# Computed mean nearest-neighbour distance, minimum direct gap and electron affinity of films with (100) faces

Listed below are 17 films with (100) faces. For each, the mean nearest-neighbour distance, minimum direct gap and electron affinity were obtained by calculation with PBE in VASP 6.6.1.

```
crystal           crystal structure                     film  mean nearest-neighbour distance (Å)  minimum direct gap (eV)  electron affinity (eV)
HfO2(100)                    Pca2_1                    5.3 Å                               1.9921                      4.1                     3.1
ZrHfO4(100)                    Pmmn                    3.6 Å                               1.9926                      3.7                     2.5
NaLiC2(100)                    Imm2                    6.1 Å                               1.8138                      3.4                     1.7
LaTi2TaO8(100)                I-4m2                    3.5 Å                               1.8601                      2.8                     4.1
HfTiO4(100)                    Pmma                    5.9 Å                               1.9187                      2.5                     4.2
HgWTeO6(100)                P-42_1m                    8.0 Å                               1.8733                      2.2                     5.2
Cd2SeS(100)                  Pmn2_1                    4.3 Å                               2.5193                      2.0                     3.9
Mg2Zn3O5(100)                  C2/m                    3.4 Å                               1.9978                      1.9                     4.2
Al6Ga4As5P5(100)                  –    8 Å, P at the surface                               2.3941                      1.3                     4.1
Cu3I2Br(100)                   Imm2                    6.3 Å                               2.4611                      1.3                     3.9
Al2GaAs3(100)                     –  10 Å, As at the surface                               2.4675                      1.2                     4.4
Na2HgO2(100)                 I4/mmm                    6.9 Å                               2.0780                      0.9                     2.3
AgInTe2(100)                P-42_1m                   14.7 Å                               2.7339                      0.8                     4.3
Ga5Sb4As(100)                 I-4m2                    4.3 Å                               2.5906                      0.7                     4.1
BaCdSbF(100)                 P4/nmm                    4.6 Å                               2.6885                      0.7                     3.0
Al4InSb5(100)                  Imm2                    6.7 Å                               2.7077                      0.4                     4.7
YSc5N6(100)                    C2/m                    6.9 Å                               2.2644                      0.2                     3.5
```

A larger minimum direct gap goes, as a rule, with a smaller mean nearest-neighbour distance. An exception is Cd2SeS(100) compared with Na2HgO2(100). Although Cd2SeS(100) has the larger minimum direct gap, 2.0 eV against 0.9 eV, its mean nearest-neighbour distance of 2.5193 Å is larger than the 2.0780 Å of Na2HgO2(100). Likewise, AgInTe2(100) has a larger minimum direct gap than YSc5N6(100), at 0.8 eV compared with 0.2 eV, but the mean nearest-neighbour distance of AgInTe2(100) (2.7339 Å) is larger than that of YSc5N6(100) (2.2644 Å).